### Table of elastic constant C44, Poisson's ratio and elastic constant C12 for crystals that contain platinum

What follows are calculated elastic constant C44, Poisson's ratio and elastic constant C12 for 8 crystals that contain platinum. I did the calculations in UPET 0.3.1 at the PET-OMAD-S level.

\begin{tabular}{lrrrr}
\hline
crystal & structure & C44 (GPa) & Poisson's ratio & C12 (GPa) \\
\hline
PdPt3SiGe3 & I4mm & 55.85 & 0.3679 & 79.9 \\
Nb3Pt & Pm-3n & 58.78 & 0.3305 & 124.8 \\
NiPtRu2 & P-6m2 & 93.61 & 0.3300 & 229.5 \\
AlPt3 & I4/mcm & 105.97 & 0.3328 & 145.4 \\
Cd7Pt3 & Im-3m & 13.37 & 0.4119 & 73.7 \\
PtIrSi & half-Heusler & 59.87 & 0.3393 & 142.7 \\
LiPtClO6 & P312 & 5.10 & 0.3441 & 125.6 \\
PtSi2 & fluorite & 27.17 & 0.4253 & 137.3 \\
\hline
\end{tabular}

Of all the crystals here, NiPtRu2 has the highest elastic constant C12, 229.5 GPa, and Cd7Pt3 the lowest elastic constant C12, 73.7 GPa. As far as I can see, elastic constant C12 and elastic constant C44 tend to rise together here. One case that goes against this is LiPtClO6 and PdPt3SiGe3: LiPtClO6 has the higher elastic constant C12 of the two (125.6 GPa against 79.9 GPa), yet its elastic constant C44 of 5.10 GPa is lower than the 55.85 GPa of PdPt3SiGe3. The same happens with PtSi2 and Nb3Pt. The elastic constant C12 is 137.3 GPa for PtSi2 and 124.8 GPa for Nb3Pt, so the elastic constant C12 of PtSi2 is higher, and still the elastic constant C44 of PtSi2 (27.17 GPa) is lower than that of Nb3Pt (58.78 GPa). Although Nb3Pt and LiPtClO6 are about level in elastic constant C12, at 124.8 GPa and 125.6 GPa, they are well apart in elastic constant C44, at 58.78 GPa and 5.10 GPa.